### Table of volume per atom and density: crystals of space group P4/mmm that contain oxygen

PET-OMat-S calculations in UPET gave the volume per atom and density listed here for 10 crystals of space group P4/mmm that contain oxygen. The mean atomic mass is not a calculated result but follows from the formula. Calculations of this kind leave open whether all these crystals can be made. Some are known only on paper.

```
crystal     volume per atom (Å³)  density (g/cm³)  mean atomic mass (u)
Ba3ZrHf2O9                14.948              7.4                 66.95
WSO2                      17.664              5.8                 61.97
Ba2RuSnO6                 14.046              7.0                 59.04
Ba3Ti2SnO9                13.651              6.2                 51.36
Ba2VAsO6                  13.366              6.2                 49.65
Ca6GeSnO2                 22.046              3.5                 46.38
NiCuO2                     9.467              6.8                 38.56
Sr2TiVO6                  12.099              5.1                 37.00
KTi2FeO6                  11.755              4.0                 28.67
Mg2TiMnO6                 10.871              3.8                 24.74
```

The volume per atom is largest for Ca6GeSnO2, at 22.046 Å³, and smallest for NiCuO2, at 9.467 Å³. In most pairs of crystals, the one with the larger volume per atom also has the higher mean atomic mass. The trend fails for Ca6GeSnO2 against Ba2RuSnO6. With the larger volume per atom (22.046 Å³ against 14.046 Å³), Ca6GeSnO2 has the lower mean atomic mass (46.38 u against 59.04 u). The 3 crystals that contain tin have a mean volume per atom of 16.581 Å³, the others one of 12.881 Å³.